The following table gives electron affinity, ionisation energy and band gap for 18 films that contain silicon. Each value is a calculated one. The method is HSE06@PBE, and the program is GPAW 26.7.0. Before these calculations, the structures were relaxed with a different method, PBE.

\begin{tabular}{lrrrrr}
\hline
crystal & crystal structure & film & electron affinity (eV) & ionisation energy (eV) & band gap (eV) \\
\hline
K2SiF6(110) & Fm-3m & 8.8 Å & 1.37 & 10.1 & 8.8 \\
LaNbSi2O8(100) & I-4m2 & 10.4 Å & 3.84 & 8.1 & 4.3 \\
SiO2(100) & P4\_32\_12 & 10.2 Å & 4.39 & 8.5 & 4.1 \\
Zr2SiSnO8(100) & I-4m2 & 6.8 Å & 4.42 & 8.5 & 4.1 \\
ZnSiO3(100) & C2/m & 11.8 Å & 4.68 & 7.7 & 3.1 \\
ZrSiO4(110) & F-43m & 11.7 Å & 3.94 & 6.8 & 2.9 \\
SiSe2(110) & I-42d & 6.3 Å & 4.02 & 6.8 & 2.8 \\
Y2Si3N4O3(100) & P-42\_1m & 7.6 Å & 2.51 & 5.2 & 2.7 \\
Si4Ge(100) & C2/m & 5.6 Å, H-capped & 3.00 & 5.6 & 2.6 \\
SiGe2(100) & C2/m & 6.0 Å, H-capped & 2.84 & 5.0 & 2.1 \\
Si2Ge3Sn(100) & Pmn2\_1 & 8.2 Å, H-capped & 3.12 & 5.0 & 1.9 \\
Si4GeSn(100) & Imm2 & 6.0 Å, H-capped & 3.14 & 4.9 & 1.8 \\
ZnSiP2(110) & I-42d & 13.4 Å & 4.46 & 6.0 & 1.6 \\
Si4F(111) & – & 13 Å, H-capped, F at the surface & 5.45 & 6.9 & 1.5 \\
Si3Pb2C5(100) & C2 & 15.0 Å & 2.96 & 4.4 & 1.4 \\
Si2Ge(001) & C2/m & 22.5 Å, H-capped & 3.52 & 4.7 & 1.2 \\
Si7Ge(010) & Cmm2 & 14.2 Å, H-capped & 3.69 & 4.7 & 1.1 \\
SiPbC2(11-20) & P3m1 & 6.8 Å & 4.42 & 5.2 & 0.8 \\
\hline
\end{tabular}

In most cases, a larger band gap comes with a higher ionisation energy. Y2Si3N4O3(100) and Si4F(111) go against this trend. Y2Si3N4O3(100) has the larger band gap of the two, 2.7 eV against 1.5 eV. Yet its ionisation energy is lower: 5.2 eV against 6.9 eV. The smallest band gap belongs to SiPbC2(11-20) (0.8 eV). The largest belongs to K2SiF6(110) (8.8 eV).